# Calculated distance to the site's neighbours, change in volume per atom and substitution energy for manganese-doped crystals

This table lists distance to the site's neighbours, change in volume per atom and substitution energy for 8 manganese-doped crystals, all calculated with PBEsol in VASP 6.6.1.

```
crystal,crystal structure,defect,mean distance to neighbours (Å),change in volume (%),substitution energy (eV)
TiN,rock salt,"Mn-doped, cell of 32 atoms",2.10,-0.310,3.6
TiTa2C3,I4/mmm,"Mn-doped, cell of 30 atoms",2.16,-0.661,3.2
ZnAl4Ni,I422,"Mn-doped, cell of 24 atoms",2.53,0.308,1.0
Al6Co,I4/mmm,"Mn-doped, cell of 35 atoms",2.45,0.658,0.8
MgZnO2,I-42d,"Mn-doped, +0.75% biaxial strain in the (001) plane, cell of 32 atoms",2.02,0.402,0.5
ScTaFe2,Heusler,"Mn-doped, cell of 32 atoms",2.62,0.106,0.2
Ti2Ni,antifluorite,"Mn-doped, cell of 24 atoms",2.45,-0.051,0.1
CoNiB2,C2/m,"Mn-doped, cell of 24 atoms",2.09,0.038,-0.6
```

The range of substitution energy runs from -0.6 eV for Mn-doped CoNiB2 up to 3.6 eV for Mn-doped TiN. As far as this table goes, substitution energy and change in volume per atom look unrelated. The 3 crystals that contain titanium have a mean substitution energy of 2.3 eV, the rest 0.4 eV.

The defects here are neutral, and their energies are for atoms exchanged with the pure elements.